Gold vacancies in crystals that contain palladium: outward shift of the neighbours and maximum shift of a host atom

The calculations used EAM in LAMMPS 22 Jul 2025 and cover 6 gold vacancies in crystals that contain palladium. For each, the table gives the outward shift of the neighbours and maximum shift of a host atom.

| crystal | crystal structure | defect | mean outward shift of neighbours (Å) | max. shift of a host atom (Å) |
|---|---|---|---|---|
| Au2Pd | I4/mmm | Au vacancy, cell of 26 atoms | -0.026 | 0.035 |
| AuPd2 | Immm | Au vacancy, cell of 26 atoms | -0.030 | 0.038 |
| Au3Pd | I4/mmm | Au vacancy (site 1 of 2), cell of 31 atoms | -0.039 | 0.054 |
| AuPd | R-3m | Au vacancy, +1% biaxial strain in the (0001) plane, cell of 31 atoms | -0.042 | 0.045 |
| AuPd3 | Cu3Au type | Au vacancy, cell of 31 atoms | -0.044 | 0.044 |
| Au2PdPt | P2/m | Au vacancy (next to 6 Au, 2 Pd and 4 Pt), cell of 31 atoms | -0.054 | 0.087 |

In most cases, the crystals with the larger outward shift of the neighbours have the smaller maximum shift of a host atom. The tendency does not hold for the Au vacancy in Au3Pd and the Au vacancy in AuPd3. Although the Au vacancy in Au3Pd has a larger outward shift of the neighbours, -0.039 Å compared with -0.044 Å, its maximum shift of a host atom of 0.054 Å is larger than the 0.044 Å of the Au vacancy in AuPd3. The Au vacancy in Au2PdPt shows the largest maximum shift of a host atom, 0.087 Å. At the other end, the Au vacancy in Au2Pd has the smallest maximum shift of a host atom, 0.035 Å.